Band gap and lattice parameter a of crystals of space group R32 that contain oxygen

Listed: band gap and lattice parameter a of 10 crystals of space group R32 that contain oxygen, computed with LDA in SIESTA. The mean atomic mass column is fixed by composition and is not a result of the calculations.

| crystal | band gap (eV) | a (Å) | mean atomic mass (u) |
|---|---|---|---|
| YTlO3 | 1.1 | 5.7061 | 68.3 |
| KLiBi2O6 | 0.2 | 5.7796 | 56.0 |
| BaZr3O6 | 0.0 | 5.9322 | 50.7 |
| GaInO3 | 1.7 | 5.2707 | 46.5 |
| ScInO3 | 2.8 | 5.3794 | 41.6 |
| MgSnO3 | 2.2 | 5.2479 | 38.2 |
| Sc2PbB2O7 | 4.1 | 5.1296 | 35.9 |
| YAlO3 | 4.1 | 5.3159 | 32.8 |
| SrSc2B2O7 | 4.5 | 5.0713 | 25.9 |
| ScAlO3 | 4.3 | 5.0313 | 24.0 |

A tendency is seen: as the band gap rises, the mean atomic mass mostly falls. Against this trend, the mean atomic mass of YTlO3 (68.3 u) is higher than that of BaZr3O6 (50.7 u), even though the band gap of YTlO3 (1.1 eV) is larger than that of BaZr3O6 (0.0 eV).